# Crystals of four elements and their density, mean nearest-neighbour distance and formation energy

For 8 crystals of four elements, the density, mean nearest-neighbour distance and formation energy were calculated with r2SCAN+D3(BJ) using the unnamed plane-wave code and are given below. The mean atomic mass follows from the composition and is therefore not a calculated result.

| crystal | density (g/cm³) | mean atomic mass (u) | mean nearest-neighbour distance (Å) | formation energy (eV/atom) |
|---|---|---|---|---|
| ZrHf4Ti3S16 (P-3m1) | 4.8 | 60.91 | 2.49 | -1.75 |
| In2CdSiO6 (P-6m2) | 6.2 | 46.61 | 1.93 | -1.74 |
| AlInS2O (C2) | 4.6 | 44.38 | 2.15 | -1.41 |
| Sc5SbTe7Se2 (P3m1) | 5.4 | 93.18 | 2.84 | -1.29 |
| In2Cu2SeS3 (C2) | 5.1 | 66.49 | 2.35 | -0.65 |
| InCuSeS (Cc) | 5.4 | 72.35 | 2.37 | -0.61 |
| LiH3CS3 (Pna2_1) | 1.4 | 14.77 | 1.50 | -0.30 |
| GaAsTeSe2 (R3m) | 6.0 | 86.04 | 2.66 | -0.29 |

Values of mean nearest-neighbour distance extend from 1.50 Å, calculated for LiH3CS3, up to 2.84 Å, calculated for Sc5SbTe7Se2. A larger mean nearest-neighbour distance is in general accompanied by a higher mean atomic mass. An exception is formed by ZrHf4Ti3S16 and In2Cu2SeS3: ZrHf4Ti3S16 has the larger mean nearest-neighbour distance (2.49 Å against 2.35 Å), yet its mean atomic mass is lower (60.91 u against 66.49 u).